The table below lists the density of states near the Fermi level and work function of 14 films with (11-20) faces. All values were calculated with LDA using VASP. The crystal structures were relaxed beforehand with PBEsol, a different method from the one used for these values.

| crystal | crystal structure | film | DOS within 0.2 eV of the Fermi level (states/eV per atom) | work function (eV) |
|---|---|---|---|---|
| FePdSi4(11-20) | R-3m | 5.6 Å | 0.43 | 5.0 |
| MgPb2(11-20) | P-6m2 | 6.9 Å | 0.42 | 3.8 |
| Si3Ge2C(11-20) | P3m1 | 7.3 Å | 0.23 | 4.9 |
| PtTeSe(11-20) | P3m1 | 7.8 Å | 0.67 | 5.3 |
| RuMo(11-20) | WC type | 6.9 Å | 1.16 | 4.5 |
| CoPdO2(11-20) | R-3m | 7.0 Å | 0.63 | 5.0 |
| CoPt(11-20) | WC type | 5.4 Å | 1.58 | 5.3 |
| Ba2N(11-20) | R-3m | 7.9 Å | 0.37 | 2.2 |
| Ti2SiGe(11-20) | P-6m2 | 7.0 Å | 1.11 | 3.7 |
| Cr2SbTe(11-20) | P-6m2 | 4.0 Å | 0.67 | 4.8 |
| TiSnSe(11-20) | P3m1 | 5.0 Å | 1.03 | 4.4 |
| Al2PN(11-20) | R-3m | 6.3 Å | 0.15 | 4.6 |
| CoNiSbAs(11-20) | P3m1 | 7.4 Å | 0.78 | 5.0 |
| NiCu(11-20) | R-3m | 3.7 Å | 1.63 | 4.9 |

Of all the crystals listed, NiCu(11-20) has the highest density of states near the Fermi level, at 1.63 states/eV per atom. The lowest density of states near the Fermi level belongs to Al2PN(11-20), at 0.15 states/eV per atom. The density of states near the Fermi level and the work function seem to vary independently of each other in this table.